Listed below are 8 gallium-doped crystals together with their substitution energy and change in volume per atom, as calculated with SevenNet-l3i5 in SevenNet 0.13.0.

```json
[
  {"crystal": "Li", "crystal structure": "hcp", "defect": "Ga-doped, cell of 36 atoms", "substitution energy (eV)": -0.81, "change in volume (%)": -3.017},
  {"crystal": "YZn", "crystal structure": "CsCl type", "defect": "Ga-doped, cell of 32 atoms", "substitution energy (eV)": -0.54, "change in volume (%)": 0.035},
  {"crystal": "PbO2", "crystal structure": "Pa-3", "defect": "Ga-doped, cell of 24 atoms", "substitution energy (eV)": -0.54, "change in volume (%)": -2.958},
  {"crystal": "GeSn2C", "crystal structure": "Cm", "defect": "Ga-doped, cell of 36 atoms", "substitution energy (eV)": -0.48, "change in volume (%)": -1.536},
  {"crystal": "Ge2SiN4", "crystal structure": "I-42d", "defect": "Ga-doped, cell of 28 atoms", "substitution energy (eV)": 0.26, "change in volume (%)": 0.900},
  {"crystal": "ThRh2Si2", "crystal structure": "I4/mmm", "defect": "Ga-doped, cell of 25 atoms", "substitution energy (eV)": 0.52, "change in volume (%)": 0.803},
  {"crystal": "Y2C3N6", "crystal structure": "C2/m", "defect": "Ga-doped, cell of 33 atoms", "substitution energy (eV)": 2.91, "change in volume (%)": 2.592},
  {"crystal": "TiSiO4", "crystal structure": "C2", "defect": "Ga-doped, cell of 36 atoms", "substitution energy (eV)": 4.51, "change in volume (%)": 1.705}
]
```

As a rule, crystals with a higher substitution energy also tend to have a larger change in volume per atom, though the tendency is not strict. One exception is Ga-doped GeSn2C: its substitution energy of -0.48 eV is higher than that of Ga-doped YZn (-0.54 eV), but its change in volume per atom, -1.536 %, is smaller than the 0.035 % of Ga-doped YZn. In this set, no crystal exceeds Ga-doped Y2C3N6 in change in volume per atom (2.592 %), and none falls below Ga-doped Li (-3.017 %). For the 3 crystals that contain silicon, the change in volume per atom averages 1.136 %. The other crystals in the table average -0.977 %. The defects are neutral, and their energies refer to atoms exchanged with the pure elements.